**Calculated band gap, electron affinity and ionisation energy for a set of sheets that contain selenium**

For 12 sheets that contain selenium, the band gap, electron affinity and ionisation energy were computed with HSE06+D3(BJ) in VASP 6.6.1. The table shows them. The geometries come from a prior relaxation with PBE+D3(BJ).

| crystal | form | band gap (eV) | electron affinity (eV) | ionisation energy (eV) |
|---|---|---|---|---|
| Sb2Te2Se | 2 layers | 0.603 | 4.312 | 4.9 |
| Sb2Se3 | 3 layers | 0.340 | 4.900 | 5.2 |
| Sb4Se3S3 | 2 layers | 1.480 | 3.996 | 5.5 |
| As2Se3 | single layer | 1.233 | 4.418 | 5.7 |
| GaSe | 3 layers | 2.115 | 3.632 | 5.7 |
| Bi2Se2S | turned 180°, Se over Bi | 1.009 | 4.937 | 5.9 |
| InSe | 2 layers | 1.807 | 4.254 | 6.1 |
| GaInSe2 | 2 layers | 1.796 | 4.272 | 6.1 |
| GeAsSe | 3 layers | 2.353 | 3.740 | 6.1 |
| GeSn2Se6 | single layer | 0.998 | 5.337 | 6.3 |
| Al2SeS | single layer | 2.873 | 3.736 | 6.6 |
| SnSeS | single layer | 1.653 | 5.025 | 6.7 |

There is a tendency for the electron affinity to be smaller in crystals whose band gap is larger. An exception is SnSeS: its band gap is larger than that of Sb2Te2Se (1.653 eV against 0.603 eV), yet its electron affinity is larger (5.025 eV against 4.312 eV). The same kind of exception occurs for GaInSe2 and Sb4Se3S3. Although GaInSe2 has the larger band gap of the two (1.796 eV against 1.480 eV), its electron affinity is larger: 4.272 eV against 3.996 eV. The band gap is largest for Al2SeS (2.873 eV) and smallest for Sb2Se3 (0.340 eV).